## Table of maximum atomic spin moment and band gap on the k-point mesh for crystals of space group C2/m

The table lists maximum atomic spin moment and band gap on the k-point mesh for 9 crystals of space group C2/m, calculated with PBE+U in VASP 6.6.1. A gap below 0.1 eV counts as zero. Only the mean atomic mass is not a calculated quantity, as it is set by the formula.

| crystal | max. spin moment of an atom (μB) | gap on the k-point mesh (eV) | mean atomic mass (u) |
|---|---|---|---|
| Cs4Rb2Mn2O5 | 4.42 | 0.81 | 68.6 |
| V4Mn3AgO12 | 4.06 | 0.33 | 33.4 |
| K3CoO3 | 2.92 | 1.89 | 32.0 |
| Mn4In2O9 | 3.90 | 0.23 | 39.6 |
| KFe2O3 | 4.27 | 0.00 | 33.1 |
| RbKCoF5 | 3.23 | 2.30 | 34.8 |
| CsVW2O8 | 1.84 | 2.08 | 56.6 |
| Rb2Mn2O3F2 | 3.98 | 0.00 | 40.8 |
| NaMn2CoO6 | 3.16 | 1.87 | 28.8 |

For the 3 entries that contain cobalt, the mean band gap on the k-point mesh comes to 2.02 eV, compared with 0.58 eV for the rest. A larger band gap on the k-point mesh mostly goes with a smaller maximum atomic spin moment.

An exception: Cs4Rb2Mn2O5 has the larger band gap on the k-point mesh (0.81 eV against 0.00 eV for Rb2Mn2O3F2) but a larger maximum atomic spin moment (4.42 μB against 3.98 μB). Likewise, RbKCoF5 has a larger band gap on the k-point mesh than K3CoO3 (2.30 eV versus 1.89 eV) but a larger maximum atomic spin moment (3.23 μB versus 2.92 μB).